Properties of crystals of space group P3m1: elastic constant C44, Debye temperature, elastic constant C11 and elastic constant C13

Listed here are 12 crystals of space group P3m1 with their elastic constant C44, Debye temperature, elastic constant C11 and elastic constant C13. The values were calculated with PBEsol, using VASP. It should be borne in mind that calculations of this sort cannot establish whether all of these crystals can be made. Some exist only on paper.

```
crystal     C44 (GPa)  elastic Debye temperature (K)  C11 (GPa)  C13 (GPa)
MgCdTeSe           11                          178.1       61.1         32
Cd6SeS5            15                          212.3       84.9         43
In6Sb3As2P         20                          218.7       85.6         29
Al3Sb2As           27                          305.1      104.0         32
AlInAs2            25                          289.1      107.9         33
Ga4SbAs3           31                          300.9      116.1         28
BaGaGeH            44                          313.9      123.0         27
BaAlSiH            45                          389.4      136.5         27
B4Sb2AsP           85                          586.7      276.0         31
AlGaCO             69                          533.5      287.7         95
ScAlO3             34                          569.6      330.9         46
TaWMoP3           199                          491.1      342.9        180
```

There is a general tendency for the Debye temperature to be higher in crystals with a higher elastic constant C11. One exception is TaWMoP3: its elastic constant C11 of 342.9 GPa is higher than the 276.0 GPa of B4Sb2AsP, but its Debye temperature, 491.1 K, is lower than that of B4Sb2AsP, 586.7 K. The elastic constant C11 ranges from 61.1 GPa for MgCdTeSe to 342.9 GPa for TaWMoP3.